The table summarizes the band gap and formation energy computed for 9 crystals of space group P-3m1 that contain fluorine, using the PBEsol method as implemented in VASP 6.6.1.

```
crystal     band gap (eV)  formation energy (eV/atom)
Li2AgHF2              0.0                      -1.417
Cu2AgF3               0.0                      -0.857
Ca2PF                 0.4                      -1.866
K2AgF3                2.0                      -2.088
Cs3Cd2PbF9            3.1                      -2.476
AlGa2F9               5.1                      -2.927
K2GeF6                6.0                      -2.782
Rb2GeF6               6.0                      -2.788
Cs2GeF6               6.1                      -2.803
```

The formation energies range from -2.927 eV/atom for AlGa2F9 to -0.857 eV/atom for Cu2AgF3. A higher formation energy is generally accompanied by a smaller band gap, although the trend is not strict. This tendency is not followed by K2GeF6 and AlGa2F9. Although the formation energy of K2GeF6 is higher (-2.782 eV/atom against -2.927 eV/atom), its band gap of 6.0 eV is larger than the 5.1 eV of AlGa2F9. The 3 crystals that contain silver show a mean formation energy of -1.454 eV/atom, compared with -2.607 eV/atom for the remaining ones. Smaller band gaps than measured are usually obtained with PBEsol.